This memo covers 9 crystals of space group P4/mmm. Their Fermi velocity and density of states near the Fermi level were calculated with FLEUR using PBEsol, and the results are tabulated below. All structures were first relaxed at the PBE level.

| crystal | mean Fermi velocity (×10⁵ m/s) | DOS within 0.2 eV of the Fermi level (states/eV per atom) |
|---|---|---|
| PdPt | 3.3 | 1.89 |
| TiTaRu2 | 3.0 | 0.83 |
| V2CN | 4.6 | 0.67 |
| TiTaGe2 | 3.9 | 0.82 |
| Sc2CN | 5.2 | 0.44 |
| TaVC2 | 5.2 | 0.51 |
| Ti2AlGa | 3.5 | 0.82 |
| NbVC2 | 5.0 | 0.52 |
| VWN2 | 4.2 | 0.76 |

- A higher density of states near the Fermi level tends to go with a lower Fermi velocity, although not in every case.
- Compare PdPt with TiTaRu2: density of states near the Fermi level 1.89 states/eV per atom against 0.83 states/eV per atom, Fermi velocity 3.3 ×10⁵ m/s against 3.0 ×10⁵ m/s. Here the higher density of states near the Fermi level comes with a higher Fermi velocity, contrary to the tendency.
- At the top of the range for density of states near the Fermi level is PdPt, with 1.89 states/eV per atom. At the bottom is Sc2CN, with 0.44 states/eV per atom.
- A similar density of states near the Fermi level does not guarantee a similar Fermi velocity. TiTaRu2 (0.83 states/eV per atom) and TiTaGe2 (0.82 states/eV per atom) have Fermi velocities of 3.0 ×10⁵ m/s and 3.9 ×10⁵ m/s respectively.
- Averaged over the 4 crystals that contain carbon, the density of states near the Fermi level is 0.54 states/eV per atom. For the others the mean is 1.02 states/eV per atom.